# Band gap and minimum optical phonon frequency for crystals of space group P6_3/mmc that contain tellurium

For 7 crystals of space group P6_3/mmc that contain tellurium, unnamed-code calculations at the PBEsol level give the band gap and minimum optical phonon frequency shown below.

| crystal | band gap (eV) | min. optical phonon at Γ (cm⁻¹) |
|---|---|---|
| SrSnTe3 | 0.0 | -50.05 |
| RbAuTe2 | 0.0 | -30.60 |
| RbTlTe2 | 0.0 | 21.30 |
| RbBiTe2 | 1.0 | 22.57 |
| RbGaTe2 | 0.0 | 25.87 |
| RbYTe2 | 1.2 | 29.76 |
| CaTe | 1.8 | 55.11 |

The minimum optical phonon frequency is highest for CaTe, at 55.11 cm⁻¹, and lowest for SrSnTe3, at -50.05 cm⁻¹. A higher minimum optical phonon frequency tends to go with a larger band gap. Against this tendency, the minimum optical phonon frequency of RbGaTe2 exceeds that of RbBiTe2 (25.87 cm⁻¹ against 22.57 cm⁻¹), while its band gap is smaller: 0.0 eV against 1.0 eV. A negative entry stands for an imaginary frequency. Such a mode means that the structure is not stable as given.